The following table gives effective electron mass and effective hole mass for 8 crystals that contain silicon. These are calculated values, obtained with VASP 6.6.1 at the r2SCAN+rVV10 level. The crystal structures were relaxed beforehand with PBEsol. The mean atomic mass is not a calculated result: it follows directly from the chemical formula.

```
crystal                electron mass (mₑ)  hole mass (mₑ)  mean atomic mass (u)
SiSnC2 (P3m1)                        0.39            0.49                    43
Lu2TaNbSi4O16 (P-4m2)                2.03            2.41                    41
Fe2Si3 (P-4c2)                       2.01            0.53                    39
TiSi2N4 (R3m)                        0.85            0.97                    23
Zr2HfSiO8 (Pmm2)                     0.43            1.42                    43
Si3GeO8 (Immm)                       0.42            1.26                    24
TiSiO4 (Cmmm)                        0.89            1.75                    23
Si3Ge4Sn3 (Cm)                       0.14            0.08                    73
```

Crystals whose effective electron mass is larger mostly show a larger effective hole mass as well. Fe2Si3 and Zr2HfSiO8 are an exception: the effective electron mass of Fe2Si3 is larger (2.01 mₑ against 0.43 mₑ), but its effective hole mass of 0.53 mₑ is smaller than that of Zr2HfSiO8 (1.42 mₑ).

The 4 crystals that contain oxygen have a mean effective hole mass of 1.71 mₑ, against 0.52 mₑ for the remainder. Of the crystals listed, Lu2TaNbSi4O16 has the largest effective hole mass (2.41 mₑ) and Si3Ge4Sn3 the smallest (0.08 mₑ). Lu2TaNbSi4O16 and Fe2Si3 have nearly the same effective electron mass (2.03 mₑ and 2.01 mₑ) but clearly different effective hole masses (2.41 mₑ and 0.53 mₑ).